# Table of maximum atomic spin moment and volume per atom: crystals of space group Pc

PBE+U calculations in VASP 6.6.1 gave the maximum atomic spin moment and volume per atom listed here for 16 crystals of space group Pc.

```
crystal     max. spin moment of an atom (μB)  volume per atom (Å³)
TaCr3O8                                 2.88                 10.82
Cs6TiCrO7                               1.96                 24.84
FeAg2GeO4                               3.72                 14.66
VMoSb2O8                                1.91                 12.99
V2MnCdO6                                4.61                 10.86
Li3V2TlO6                               1.05                 12.76
MnCu2SiO4                               4.57                 12.80
CaFeReO6                                4.30                 12.46
Al3NiO6                                 1.43                  8.99
Mn2AsPO8                                3.94                 16.43
Cs2K4Mn2O7                              2.88                 21.24
Li2AlFeO4                               4.24                 10.95
Na6TiCrO7                               1.94                 15.35
FeCu2O3                                 4.25                 10.86
NiAg2PtO4                               1.75                 13.58
Na6TiVO7                                0.95                 15.24
```

At the extremes of maximum atomic spin moment stand V2MnCdO6 with 4.61 μB and Na6TiVO7 with 0.95 μB. Here volume per atom and maximum atomic spin moment vary without a clear connection. The volume per atom hardly separates VMoSb2O8 (12.99 Å³) from MnCu2SiO4 (12.80 Å³), but the maximum atomic spin moment does: 1.91 μB against 4.57 μB.